**Crystals of space group Cc that contain tellurium: density and minimum direct gap**

Using VASP and PBEsol, we calculated the density and minimum direct gap of 7 crystals of space group Cc that contain tellurium, and the table that follows lists them for each crystal.

```
crystal	density (g/cm³)	minimum direct gap (eV)
GaAgTeSe	5.91	0.2
Ag2SiTe3	5.91	0.2
GaBTeO2	5.36	1.1
BaTeSe	5.28	0.5
Ga2TeSeS	4.73	1.8
Al2Te3	4.64	1.3
Ca2MgTe3	3.40	2.8
```

On the whole, the density falls as the minimum direct gap rises: where the minimum direct gap is larger, the density is usually lower. Not every pair follows the trend. Compare GaBTeO2 and BaTeSe: the minimum direct gap is 1.1 eV for GaBTeO2 and 0.5 eV for BaTeSe, while the density is 5.36 g/cm³ and 5.28 g/cm³, so here the density is higher for the crystal whose minimum direct gap is larger.

Whether all of these crystals can be made is not something these calculations reveal, and some exist only on paper.